### Calculated Debye temperature, minimum optical phonon frequency, longitudinal speed of sound and mean nearest-neighbour distance of crystals of space group Pm

The table lists 11 crystals of space group Pm. For each, it gives the Debye temperature, minimum optical phonon frequency, longitudinal speed of sound and mean nearest-neighbour distance. The values were calculated with MACE-MPA-0 in MACE.

```
crystal     elastic Debye temperature (K)  min. optical phonon at Γ (cm⁻¹)  longitudinal speed of sound (km/s)  mean nearest-neighbour distance (Å)
PtIrSiGe                           316.49                               52                                4.70                                 2.45
GeSn2N4                            341.52                               64                                5.65                                 1.95
MgBe3O4                            914.41                              219                               10.07                                 1.68
AlCu3Ag3Sn                         213.39                               69                                3.73                                 2.67
Co3NiGe2                           419.58                               96                                5.67                                 2.38
Cu3AgPt2                           280.05                               61                                4.23                                 2.63
WPbO5                              337.48                               37                                4.37                                 1.95
MnZn2CdO4                          324.83                               66                                5.32                                 2.03
Pt7IrSi8                           327.72                               30                                4.91                                 2.43
AlIn2As3                           246.30                               43                                4.32                                 2.56
Zr2TiNbSi4                         551.13                              126                                7.29                                 2.54
```

A higher Debye temperature generally went with a smaller mean nearest-neighbour distance. This was a tendency, not a strict rule. Zr2TiNbSi4 went against this. Its Debye temperature was higher than that of MnZn2CdO4 (551.13 K against 324.83 K). Yet its mean nearest-neighbour distance was larger: 2.54 Å against 2.03 Å. Of all the crystals, AlCu3Ag3Sn reached the largest mean nearest-neighbour distance: 2.67 Å. MgBe3O4 had the smallest mean nearest-neighbour distance: 1.68 Å.